Below you will find 11 crystals that contain calcium, together with their effective electron mass and band gap. These numbers were calculated using VASP and rSCAN. These calculations start from crystal structures that had been relaxed with another method, namely r2SCAN. The mean atomic mass is included for comparison. It follows from the formula rather than from the calculations. These results do not show whether each crystal can be made in practice, and some of them are known only on paper.

```
crystal    structure  electron mass (mₑ)  mean atomic mass (u)  band gap (eV)
SrCaSn2O6     P4/mmm                 0.2                  46.1          2.393
CaPb3F8        Pm-3m                 1.9                  67.8          4.806
Ca3PbF8        Pm-3m                 1.1                  40.0          5.469
Ca4Bi2O       I4/mmm                 0.2                  84.9          1.111
Ca2TaBiO6       Amm2                 0.8                  56.6          3.458
BaCaTi2O6      Fm-3m                 0.6                  36.9          2.205
SrCaSn2O6      Fm-3m                 0.2                  46.1          2.390
SrCaHf2O6      Fm-3m                 0.5                  58.1          4.273
Ca4BiSbO        Cmcm                 0.2                  72.4          1.158
Ca4Sb2O       I4/mmm                 0.2                  60.0          1.225
SrCaZr2O6     P4/mmm                 0.5                  40.6          3.860
```

As a rule, crystals with a larger effective electron mass also have a larger band gap, though there are exceptions. Compare Ca2TaBiO6 with SrCaHf2O6. Although Ca2TaBiO6 has the larger effective electron mass of the two (0.8 mₑ and 0.5 mₑ), its band gap of 3.458 eV is smaller than the 4.273 eV of SrCaHf2O6. The largest band gap in this table is that of Ca3PbF8, 5.469 eV, while the smallest is that of Ca4Bi2O, 1.111 eV. If we pick out the 3 crystals that contain bismuth, their average band gap is 1.909 eV. For the others, it is 3.328 eV.